A survey of lattice parameter c and isotopically pure lattice thermal conductivity at 300 K in crystals of space group I-4 that contain oxygen

For 7 crystals of space group I-4 that contain oxygen, we collect here the lattice parameter c and isotopically pure lattice thermal conductivity at 300 K as calculated with PET-MAD-S 1.6 using UPET.

| crystal | c (Å) | lattice thermal conductivity at 300 K, single isotopes (W/(m K)) |
|---|---|---|
| HfTiGe2O8 | 10.395 | 5.5 |
| HfGe2SnO8 | 10.616 | 6.1 |
| ZrHfGe2O8 | 10.534 | 10.4 |
| Zr2SiGeO8 | 10.543 | 11.2 |
| LiAlGeO4 | 8.129 | 12.3 |
| BeSO4 | 6.915 | 16.5 |
| LiGeBO4 | 6.898 | 20.5 |

Looking down the table, the crystals with a larger lattice parameter c mostly show a lower isotopically pure lattice thermal conductivity at 300 K. Not every crystal follows this pattern. Compare Zr2SiGeO8 and HfTiGe2O8, whose lattice parameter c values are 10.543 Å and 10.395 Å, respectively. Although the lattice parameter c of Zr2SiGeO8 is larger, its isotopically pure lattice thermal conductivity at 300 K (11.2 W/(m K)) is higher than that of HfTiGe2O8 (5.5 W/(m K)). At one end of the range sits LiGeBO4, with an isotopically pure lattice thermal conductivity at 300 K of 20.5 W/(m K). At the other end is HfTiGe2O8, with 5.5 W/(m K).